# Density, effective electron mass and mean nearest-neighbour distance for a set of crystals that contain indium

For 16 crystals that contain indium, the density, effective electron mass and mean nearest-neighbour distance were calculated with PBEsol, using VASP 6.6.1, and are collected in the table that follows.

<table>
<tr><th>crystal</th><th>density (g/cm³)</th><th>electron mass (mₑ)</th><th>mean nearest-neighbour distance (Å)</th></tr>
<tr><td>InBN2 (Pmn2_1)</td><td>6.51</td><td>0.32</td><td>1.70</td></tr>
<tr><td>Al2Ga3InN6 (P3m1)</td><td>5.46</td><td>0.20</td><td>1.93</td></tr>
<tr><td>InAlN2 (Pca2_1)</td><td>5.57</td><td>0.19</td><td>1.95</td></tr>
<tr><td>Ga5InN6 (P31m)</td><td>6.33</td><td>0.14</td><td>1.96</td></tr>
<tr><td>LaInAu2O4 (C2/m)</td><td>8.74</td><td>0.43</td><td>2.07</td></tr>
<tr><td>ScIn5N6 (P31m)</td><td>6.37</td><td>0.12</td><td>2.13</td></tr>
<tr><td>YAl2InN4 (R3m)</td><td>5.98</td><td>0.48</td><td>2.18</td></tr>
<tr><td>KInP2S7 (C2)</td><td>2.69</td><td>1.33</td><td>2.20</td></tr>
<tr><td>Ba3In2O6 (I4/mmm)</td><td>6.52</td><td>0.30</td><td>2.24</td></tr>
<tr><td>Y2ScInN4 (P2/m)</td><td>6.24</td><td>0.26</td><td>2.33</td></tr>
<tr><td>LiInAg6S4 (I222)</td><td>5.50</td><td>1.19</td><td>2.41</td></tr>
<tr><td>Al3In3SbAs2P3 (Cm)</td><td>4.36</td><td>0.10</td><td>2.45</td></tr>
<tr><td>AlIn3P4 (Cm)</td><td>4.28</td><td>0.09</td><td>2.45</td></tr>
<tr><td>InTlTeS4 (I-4)</td><td>5.26</td><td>0.35</td><td>2.53</td></tr>
<tr><td>LiInSe2 (I4_1/amd)</td><td>5.40</td><td>0.45</td><td>2.69</td></tr>
<tr><td>InF (rock salt)</td><td>5.57</td><td>0.14</td><td>2.71</td></tr>
</table>

No clear tendency links the mean nearest-neighbour distance with the effective electron mass in this set of crystals. A comparison of KInP2S7 and Ba3In2O6 is instructive. Their mean nearest-neighbour distances nearly coincide, at 2.20 Å and 2.24 Å, while their effective electron masses are 1.33 mₑ and 0.30 mₑ.